# Calculated lattice parameter a and density of crystals with the bcc structure

The table lists the lattice parameter a and density of 8 crystals with the bcc structure, calculated with PBE+D3(BJ) in VASP 6.6.1.

| crystal | a (Å) | density (g/cm³) |
|---|---|---|
| W | 3.16 | 19.32 |
| Rh | 3.04 | 12.17 |
| Ag | 3.24 | 10.53 |
| Tm | 4.00 | 8.79 |
| Sn | 3.74 | 7.51 |
| Se | 3.39 | 6.72 |
| Mg | 3.51 | 1.87 |
| K | 5.16 | 0.94 |

W has the highest density in the table (19.32 g/cm³), and K has the lowest density (0.94 g/cm³). Crystals with a higher density tend to have a smaller lattice parameter a. Compared with Se, Tm has a higher density (8.79 g/cm³ against 6.72 g/cm³), while its lattice parameter a is larger (4.00 Å against 3.39 Å).